Crystals of four elements: calculated minimum optical phonon frequency, shear modulus and mean nearest-neighbour distance

Using UPET with PET-OMat-S, the minimum optical phonon frequency, shear modulus and mean nearest-neighbour distance were calculated for 19 crystals of four elements, and the table below presents them side by side.

```
crystal	structure	min. optical phonon at Γ (cm⁻¹)	shear modulus (GPa)	mean nearest-neighbour distance (Å)
KBa2PCl2	P-6m2	43	12	3.216
MgCdHgTe3	P3m1	23	13	2.848
Tl2BiSbTe4	C2/m	29	13	3.209
Sr3Zr3Co2Ni2	Cm	53	21	2.616
ZnInAsTe	R3m	40	23	2.575
NaMnFeO4	Imma	148	45	1.996
Ti4CoPt3Si8	Pm	60	46	2.433
Ti4NiPt3Si8	Pm	58	46	2.442
Ti2TaWSi4	Pmm2	88	47	2.621
Al6AsP2N3	P31m	138	58	2.046
Pt3RuSiGe3	Pm	52	60	2.475
Pd3Pt2RuSi3	Pm	52	61	2.426
Al8Co3Ni4Rh	P4/mmm	60	70	2.495
MnCo2RuGe2	P-3m1	153	74	2.477
Ti2NiRuSi2	P2_1/m	109	76	2.437
ZrTiSi2Ge2	F222	110	82	2.660
TiTaVB3	Imm2	196	107	2.205
ZrTa2Co8Ir	Cm	89	113	2.564
TiNb2CN2	P-3m1	111	137	2.174
```

A general trend links the two properties, in that a higher shear modulus usually comes with a higher minimum optical phonon frequency. Compare Al8Co3Ni4Rh with NaMnFeO4: Al8Co3Ni4Rh has the higher shear modulus, 70 GPa against 45 GPa, while its minimum optical phonon frequency of 60 cm⁻¹ is lower than the 148 cm⁻¹ of NaMnFeO4. Pd3Pt2RuSi3 and Ti4CoPt3Si8 also do not follow the pattern, since Pd3Pt2RuSi3 has the higher shear modulus of the two, 61 GPa to 46 GPa, while its minimum optical phonon frequency of 52 cm⁻¹ is lower than the 60 cm⁻¹ of Ti4CoPt3Si8.